Results for crystals of three elements: band gaps

Calculations with rSCAN in GPAW give the band gaps listed below for 12 crystals of three elements. Prior to the calculations, each crystal structure had been relaxed with PBE. The mean atomic mass follows from the chemical formula alone and is not a result of the calculations.

```
crystal                    mean atomic mass (u)  band gap (eV)
GaInBi2 (P4_2/nmc)                       150.63          0.000
Co2SiGe (Pmn2_1)                          54.65          0.000
TiTa2Si6 (C222)                           64.25          0.000
BaMgGa4 (Pmmm)                            73.42          0.000
Si3Ge4Sn (P3m1)                           61.69          0.000
GaInN2 (P3m1)                             53.14          0.547
TiSnS4 (I-4m2)                            49.14          0.650
ZnCd2Se3 (P3m1)                           87.85          1.000
Al4SbAs3 (P-43m)                          56.81          1.077
Tl3SbO3 (R3m)                            111.84          1.471
LaAlO3 (cubic perovskite)                 42.78          3.955
Cs2BrCl (P4mm)                            95.29          5.085
```

The 3 crystals that contain silicon have a mean band gap of 0.000 eV, while the others have a mean of 1.532 eV. There is no clear tendency linking the band gap to the mean atomic mass here.